**Computed formation energy, volume per atom and density across crystals of space group I4/mmm that contain platinum**

What follows is a table of formation energy, volume per atom and density for 18 crystals of space group I4/mmm that contain platinum, computed with r2SCAN in VASP.

```
crystal     formation energy (eV/atom)  volume per atom (Å³)  density (g/cm³)
Pt5Ir4                          0.0884                14.851             21.7
Au8Pt                           0.0030                17.287             18.9
Cu2Pt2Te3S                     -0.0433                19.611              9.9
Cu2Pt2TeS3                     -0.0504                16.661              9.2
Cu8Pt                          -0.0736                11.962             10.9
Pt2W                           -0.2094                15.546             20.4
VPt8                           -0.2960                15.005             19.8
Ni2PtSi6                       -0.3547                13.994              6.3
Co2Pt3Si10                     -0.4421                14.435              7.5
Co3Pt2Si10                     -0.4436                13.731              6.8
TiPt8                          -0.4882                15.198             19.5
Nb3Pt4                         -0.6668                16.595             15.1
NbAl5Pt2                       -0.6949                15.280              8.4
NbPt2                          -0.7531                16.249             16.5
AlCuPt2                        -0.7667                13.774             14.5
Pt2Si                          -0.7700                15.476             15.0
ThPt2Ge2                       -0.8840                19.218             13.3
LuPt2Si2                       -1.0269                16.740             12.3
```

For Cu8Pt the volume per atom is 11.962 Å³, the smallest in the set, whereas Cu2Pt2Te3S reaches 19.611 Å³, the largest. Comparing volume per atom with density across the table, I don't see a clear pattern. For reference, density equals mean atomic mass over volume per atom, and with u and Å³ a factor of 1.6605 converts the result to g/cm³. Take VPt8 and NbAl5Pt2: almost equal in volume per atom, at 15.005 Å³ and 15.280 Å³, but clearly apart in density, at 19.8 g/cm³ and 8.4 g/cm³.